### Calculated maximum shift of a host atom, defect formation energy and outward shift of the neighbours of point defects in crystals that contain niobium

Listed below are the maximum shift of a host atom, defect formation energy and outward shift of the neighbours of 11 point defects in crystals that contain niobium, as calculated with PET-OMAD-S using UPET.

```
crystal	crystal structure	defect	max. shift of a host atom (Å)	defect formation energy (eV)	mean outward shift of neighbours (Å)
TaNbCN	P3m1	Nb vacancy, cell of 35 atoms	0.2	4.76	0.131
Hf2Ti2NbN5	R3m	N vacancy (site 1 of 5), cell of 39 atoms	0.1	3.06	0.045
Nb3Ir	Pm-3n	Ir vacancy, cell of 31 atoms	0.0	2.85	0.012
TaNbN2	Cm	Ta vacancy (site 1 of 2), cell of 23 atoms	0.1	2.64	0.124
NbPt2Si3	Pmc2_1	Nb-on-Pt antisite (5-fold site), cell of 24 atoms	0.2	2.07	0.097
Nb6BiSb	Pm-3	Nb-on-Sb antisite, cell of 32 atoms	0.0	1.36	-0.014
NbPd3	I4/mmm	Nb-on-Pd antisite (site 2 of 2), cell of 36 atoms	0.1	0.61	0.014
Zr3NbC4	R-3m	Nb-on-Zr antisite (site 2 of 2), cell of 32 atoms	0.0	0.30	-0.047
TaNbC2	R-3m	C vacancy, cell of 27 atoms	0.1	0.13	0.087
TiTaNbC3	I4mm	Ti-on-Ta antisite, cell of 30 atoms	0.0	-0.57	-0.014
TaNbIn2N4	P-6m2	In vacancy, cell of 31 atoms	0.1	-1.11	0.106
```

The outward shift of the neighbours is largest for the Nb vacancy in TaNbCN (0.131 Å) and smallest for the Nb-on-Zr antisite in Zr3NbC4 (−0.047 Å). In general, a larger outward shift of the neighbours is accompanied by a larger maximum shift of a host atom. One deviation from the trend is found when the Ta vacancy in TaNbN2 is compared with the Nb-on-Pt antisite in NbPt2Si3: with a larger outward shift of the neighbours (0.124 Å against 0.097 Å), the Ta vacancy in TaNbN2 nevertheless has a maximum shift of a host atom that is smaller (0.1 Å against 0.2 Å). The mean outward shift of the neighbours amounts to 0.102 Å for the 4 crystals that contain nitrogen and to 0.019 Å for all other crystals in the table. Neutral defects were assumed throughout. The energies correspond to atoms being exchanged with the pure elements.